Below are 13 elemental crystals, each with its density, bulk modulus and shear modulus as calculated with PW91 in GPAW.

| crystal | structure | density (g/cm³) | bulk modulus (GPa) | shear modulus (GPa) |
|---|---|---|---|---|
| Ge | diamond | 5.0 | 60.9 | 43.57 |
| Si | diamond | 2.3 | 89.0 | 62.73 |
| Ta | bcc | 16.5 | 196.8 | 62.33 |
| Sn | diamond | 5.4 | 36.8 | 20.61 |
| Fe | bcc | 8.1 | 196.2 | 84.17 |
| Rh | fcc | 12.0 | 252.7 | 146.55 |
| Au | fcc | 17.9 | 139.0 | 18.04 |
| Ag | fcc | 10.1 | 92.7 | 26.48 |
| Nb | bcc | 8.6 | 171.2 | 23.05 |
| Ti | fcc | 4.6 | 109.2 | 34.55 |
| Te | P3_221 | 6.1 | 22.3 | 15.48 |
| Mo | bcc | 10.1 | 257.4 | 114.65 |
| Li | bcc | 0.6 | 13.8 | 4.33 |

Crystals with a higher bulk modulus mostly have a higher density too. Au and Mo are one counterexample. The bulk modulus of Mo (257.4 GPa) is higher than that of Au (139.0 GPa), but the density of Mo (10.1 g/cm³) is lower than that of Au (17.9 g/cm³). The density ranges from 0.6 g/cm³ for Li up to 17.9 g/cm³ for Au.